Results for point defects in crystals that contain tin: change in volume per atom, distance to the site's neighbours and maximum gap near the Fermi level

You'll find 10 point defects in crystals that contain tin listed below together with their change in volume per atom, distance to the site's neighbours and maximum gap near the Fermi level, each calculated with r2SCAN+D3(BJ) using VASP 6.6.1.

| crystal | crystal structure | defect | change in volume (%) | mean distance to neighbours (Å) | max. gap near the Fermi level (eV) |
|---|---|---|---|---|---|
| ZrSn3Se8 | P-3m1 | 12.5% I | 7.1 | 3.06 | 0.54 |
| Sn2SeS3 | Cm | 8.33% Cl | 1.2 | 2.75 | 1.15 |
| WSnSeS3 | P3m1 | Br-doped, cell of 24 atoms | 0.9 | 2.64 | 0.30 |
| PtSnS4 | C2/m | Cl-doped, cell of 36 atoms | 0.0 | 2.64 | 0.80 |
| Sn3Se4S2 | P3m1 | Nb-doped, cell of 36 atoms | −0.4 | 2.57 | 0.36 |
| SnC | P3m1 | Ga-doped, cell of 30 atoms | −1.5 | 2.07 | 1.09 |
| ZnSn7O8 | Pmm2 | 12.5% N | −2.8 | 2.19 | 0.23 |
| Sn4Se7S | Pm | P-doped, cell of 24 atoms | −2.9 | 2.59 | 0.52 |
| SnSeS | P2_1/m | 12.5% Al | −4.0 | 2.52 | 1.00 |
| PtSnSe2S2 | P3m1 | Ga-doped, cell of 24 atoms | −5.0 | 2.54 | 0.60 |

In most cases a larger change in volume per atom goes with a larger distance to the site's neighbours, although there are exceptions. There are exceptions, such as Ga-doped SnC compared with Ga-doped PtSnSe2S2. The change in volume per atom is larger for Ga-doped SnC, at −1.5 % rather than −5.0 %, and yet the distance to the site's neighbours is smaller, at 2.07 Å rather than 2.54 Å.